LDA calculations in SIESTA gave the mean nearest-neighbour distance and minimum direct gap listed here for 15 crystals of four elements.

```
crystal,structure,mean nearest-neighbour distance (Å),minimum direct gap (eV)
YSc2InN4,C2/m,2.256,1.237
LiAlCo4Se8,F-43m,2.357,0.225
Ga4In4Se5S3,P3m1,2.507,0.515
ZnCd2SeS2,I-4m2,2.438,1.089
Mg3Zn3Te5Se,P3m1,2.641,1.011
BaSrTi2O6,P4mm,2.087,2.071
YScAl2N4,C2/m,2.095,1.551
AlIn6As3P4,R3m,2.522,0.229
Ga4In4As3P5,P1,2.428,0.554
LiGeBSe4,I-4,2.181,2.004
ZnCdW2O8,P2,1.880,2.860
LiCdPS4,I-4,2.167,2.828
Al2In4As3P3,Cm,2.483,0.800
Sc2CuAgO4,P-6m2,1.965,2.393
LiMgBO3,C2/c,1.600,4.904
```

Of all entries, Mg3Zn3Te5Se has the largest mean nearest-neighbour distance (2.641 Å) and LiMgBO3 the smallest mean nearest-neighbour distance (1.600 Å). On the whole, the minimum direct gap is smaller where the mean nearest-neighbour distance is larger. Not all crystals follow this. Mg3Zn3Te5Se has a larger mean nearest-neighbour distance than LiAlCo4Se8 (2.641 Å against 2.357 Å) but a larger minimum direct gap (1.011 eV against 0.225 eV).

Whether every one of these crystals can actually be made is not settled by such calculations. Some exist only on paper.